I calculated the change in volume per atom, distance to the site's neighbours and density of states near the Fermi level of 9 lead-doped crystals with r2SCAN in the unnamed plane-wave code, and the table below lists the results.

| crystal | crystal structure | defect | change in volume (%) | mean distance to neighbours (Å) | DOS within 0.4 eV of the Fermi level (states/eV per atom) |
|---|---|---|---|---|---|
| TiTaO4 | I4_1md | Pb-doped, cell of 36 atoms | 3.627 | 2.3459 | 0.18 |
| Cu2Sb | P4/nmm | Pb-doped, cell of 24 atoms | 0.696 | 2.8282 | 0.29 |
| TiAl6Mo | C2/m | Pb-doped, cell of 48 atoms | 2.913 | 2.9405 | 0.33 |
| GaInTe2 | R-3m | Pb-doped, cell of 52 atoms | 0.677 | 3.1665 | 0.39 |
| Tl | hcp | Pb-doped, −1% biaxial strain in the (0001) plane, cell of 36 atoms | −0.034 | 3.5044 | 0.42 |
| ZrTiSn2 | Pmn2_1 | Pb-doped, cell of 32 atoms | 0.477 | 3.0610 | 0.50 |
| TiS | NiAs type | Pb-doped, cell of 36 atoms | 4.782 | 2.7355 | 0.67 |
| MnGaCo2 | Heusler | Pb-doped, cell of 32 atoms | 2.869 | 2.5731 | 0.79 |
| Rh | fcc | Pb-doped, cell of 27 atoms | 2.251 | 2.7542 | 1.41 |

Pb-doped Tl has the largest distance to the site's neighbours in the table, 3.5044 Å, and Pb-doped TiTaO4 the smallest, 2.3459 Å. There is a tendency for the distance to the site's neighbours to be smaller in crystals whose change in volume per atom is larger, but it does not hold for every pair. An exception I find is Pb-doped TiAl6Mo, whose change in volume per atom (2.913 %) is larger than that of Pb-doped Rh (2.251 %) while its distance to the site's neighbours (2.9405 Å) is larger than that of Pb-doped Rh (2.7542 Å).